## Computed density and mean nearest-neighbour distance for a set of crystals of three elements

This entry collects the density and mean nearest-neighbour distance of 16 crystals of three elements. The values are results of PET-OMAD-S calculations performed with UPET 0.3.1. The mean atomic mass is not a result of the calculations. It follows directly from the chemical formula.

<table>
<tr><th>crystal</th><th>structure</th><th>density (g/cm³)</th><th>mean nearest-neighbour distance (Å)</th><th>mean atomic mass (u)</th></tr>
<tr><td>Pb2TeSe</td><td>Pmma</td><td>8.19</td><td>3.16</td><td>155.24</td></tr>
<tr><td>ZnPd2Bi</td><td>Heusler</td><td>11.75</td><td>2.82</td><td>121.80</td></tr>
<tr><td>InAu2Sn</td><td>P-3m1</td><td>11.78</td><td>2.80</td><td>156.87</td></tr>
<tr><td>InPd2Ge</td><td>Pmn2_1</td><td>9.72</td><td>2.57</td><td>100.07</td></tr>
<tr><td>SrWSe4</td><td>I4_1/a</td><td>5.69</td><td>2.46</td><td>97.89</td></tr>
<tr><td>LaOF</td><td>P4/nmm</td><td>5.79</td><td>2.39</td><td>57.97</td></tr>
<tr><td>MgZnS2</td><td>P-4m2</td><td>3.06</td><td>2.36</td><td>38.45</td></tr>
<tr><td>Hf2TaC3</td><td>C2/m</td><td>13.54</td><td>2.25</td><td>95.66</td></tr>
<tr><td>InBAs2</td><td>Cm</td><td>5.61</td><td>2.24</td><td>68.87</td></tr>
<tr><td>Zn2SO</td><td>P-4m2</td><td>4.90</td><td>2.09</td><td>44.70</td></tr>
<tr><td>Zr3Sn3N8</td><td>R3</td><td>5.74</td><td>2.05</td><td>52.99</td></tr>
<tr><td>Si3Ge2C3</td><td>Fmm2</td><td>4.19</td><td>1.99</td><td>33.19</td></tr>
<tr><td>Ca2VN3</td><td>C2/c</td><td>3.50</td><td>1.98</td><td>28.85</td></tr>
<tr><td>MoSiC2</td><td>R3m</td><td>5.38</td><td>1.92</td><td>37.01</td></tr>
<tr><td>CrW2O9</td><td>P-3m1</td><td>6.01</td><td>1.84</td><td>46.97</td></tr>
<tr><td>GeC2N4</td><td>Pn-3m</td><td>1.56</td><td>1.29</td><td>21.81</td></tr>
</table>

Crystals with a higher mean atomic mass tend, on the whole, to have a larger mean nearest-neighbour distance as well. The tendency does not hold for Zr3Sn3N8 and MgZnS2. With a mean atomic mass of 52.99 u, Zr3Sn3N8 lies above MgZnS2 at 38.45 u, yet the mean nearest-neighbour distance of Zr3Sn3N8 is smaller, with 2.05 Å against 2.36 Å. The largest mean nearest-neighbour distance in the table belongs to Pb2TeSe (3.16 Å). The smallest is that of GeC2N4 (1.29 Å).